**Calculated effective hole mass and band gap for crystals that contain bismuth**

For 10 crystals that contain bismuth, we calculated the effective hole mass and band gap with r2SCAN+D3(BJ), running VASP. Here is what came out.

| crystal | hole mass (mₑ) | band gap (eV) |
|---|---|---|
| BiSbSe2S (P2/m) | 0.2 | 0.322 |
| Bi2Sb4Te9 (Cm) | 0.1 | 0.417 |
| InBi2SbTe6 (Cm) | 0.4 | 0.477 |
| Bi4Te4SeS (P2/m) | 0.2 | 0.565 |
| Bi2Te2S (R-3m) | 0.2 | 0.583 |
| BiSbSe3 (C2/m) | 0.6 | 0.700 |
| Sc2BiSbTe6 (Pm) | 0.6 | 0.809 |
| Bi4Sb2Te3Se4S2 (P-1) | 0.5 | 0.916 |
| Bi6Te3SeS5 (Cm) | 0.9 | 1.411 |
| Cs2AgBiBr6 (Fm-3m) | 0.4 | 1.614 |

Bi6Te3SeS5 comes out on top for effective hole mass with 0.9 mₑ, while Bi2Sb4Te9 sits at the bottom with 0.1 mₑ. On the whole, the effective hole mass follows the band gap upward, although some crystals may not fit the trend. The trend does not hold for Cs2AgBiBr6 compared with BiSbSe3. With 1.614 eV against 0.700 eV, Cs2AgBiBr6 has the larger band gap, but its effective hole mass of 0.4 mₑ is smaller than that of BiSbSe3, which is 0.6 mₑ.